We report the surface energy, density of states near the Fermi level and work function of 15 films that contain lanthanum. The values were obtained from PBE calculations in Quantum ESPRESSO.

| crystal | crystal structure | film | surface energy (J/m²) | DOS within 0.2 eV of the Fermi level (states/eV per atom) | work function (eV) |
|---|---|---|---|---|---|
| La2Sb(100) | I4/mmm | 9.3 Å | 0.775 | 1.416 | 2.82 |
| La2InCu2(101) | P4/mbm | 7.1 Å | 0.965 | 0.916 | 2.87 |
| LaMnSi(100) | P4/nmm | 8.0 Å | 1.171 | 1.006 | 2.92 |
| La3Ga(111) | Cu3Au type | 11.4 Å | 0.710 | 1.216 | 2.98 |
| LaY(10-10) | R-3m | 7.4 Å | 0.934 | 1.981 | 3.02 |
| La2CuSi(110) | P4/mmm | 10.3 Å | 0.700 | 0.783 | 3.06 |
| LaNiC2(010) | Amm2 | 6.9 Å | 1.560 | 0.561 | 3.46 |
| LaBi(110) | rock salt | 14.1 Å | 0.843 | 0.275 | 3.46 |
| LaAlGe(110) | I4_1md | 7.7 Å | 0.953 | 0.514 | 3.55 |
| LaYSb2(11-20) | R-3m | 6.8 Å | 1.017 | 0.538 | 3.68 |
| LaBi3(111) | Cu3Au type | 8.7 Å | 0.381 | 0.552 | 3.82 |
| LaRuSi3(100) | I4mm | 8.5 Å | 1.265 | 0.459 | 3.97 |
| LaIr2Si2(100) | I4/mmm | 8.3 Å | 1.587 | 0.433 | 4.04 |
| La2CuO4(100) | I4/mmm | 10.0 Å | 0.916 | 0.195 | 4.25 |
| LaB12(001) | Fm-3m | 11.4 Å | 3.197 | 0.220 | 4.77 |

Of all crystals listed, LaB12(001) has the largest work function (4.77 eV), while La2Sb(100) has the smallest work function (2.82 eV). There is a tendency for the work function to be smaller where the density of states near the Fermi level is higher. A departure from this pattern appears for LaBi3(111) and LaBi(110). The density of states near the Fermi level is higher for LaBi3(111) (0.552 states/eV per atom) than for LaBi(110) (0.275 states/eV per atom), yet the work function is larger for LaBi3(111) (3.82 eV) than for LaBi(110) (3.46 eV). A further exception is found for LaY(10-10) relative to La2InCu2(101). Its density of states near the Fermi level of 1.981 states/eV per atom is higher than the value of 0.916 states/eV per atom for La2InCu2(101). Its work function, however, is larger, at 3.02 eV compared with 2.87 eV.